Point defects in crystals that contain oxygen compared by gap between filled and empty levels and maximum atomic spin moment

Here we compare 10 point defects in crystals that contain oxygen by their gap between filled and empty levels and maximum atomic spin moment. All values come from calculations with r2SCAN+D3(BJ) in the unnamed code. Before these calculations, the crystal structures were relaxed with PBEsol.

| crystal | crystal structure | defect | gap between filled and empty levels (eV) | max. spin moment of an atom (μB) |
|---|---|---|---|---|
| ZrTiO4 | Pmma | O interstitial, cell of 49 atoms | 0.70 | 1.167 |
| LaGaO3 | Imma | Ti-doped, cell of 30 atoms | 1.10 | 0.709 |
| Al3GaO6 | Cm | close pair of N dopants, cell of 30 atoms | 0.89 | 0.672 |
| ScAl3O6 | Cm | Al vacancy (site 2 of 3), cell of 29 atoms | 0.03 | 0.625 |
| Rb2IBrO6 | R3m | 16.7% N | 1.05 | 0.623 |
| CdSO4 | Pmn2_1 | S-on-Cd antisite, cell of 24 atoms | 1.02 | 0.503 |
| Mg3Zn2O5 | R-3m | N-doped, cell of 40 atoms | 0.00 | 0.476 |
| YNbO4 | P2/c | Y interstitial, cell of 25 atoms | 0.06 | 0.242 |
| LiTaO3 | R3c | Ti-doped, cell of 40 atoms | 0.00 | 0.137 |
| Sr2ZrTiO6 | I4/m | Sr vacancy, cell of 39 atoms | 0.00 | 0.110 |

Crystals with a larger gap between filled and empty levels mostly have a larger maximum atomic spin moment as well. Compare Rb2IBrO6 with 16.7% N with the O interstitial in ZrTiO4: the gap between filled and empty levels is 1.05 eV for Rb2IBrO6 with 16.7% N and 0.70 eV for the O interstitial in ZrTiO4, while the maximum atomic spin moment is 0.623 μB and 1.167 μB. So the crystal with the larger gap between filled and empty levels here has the smaller maximum atomic spin moment.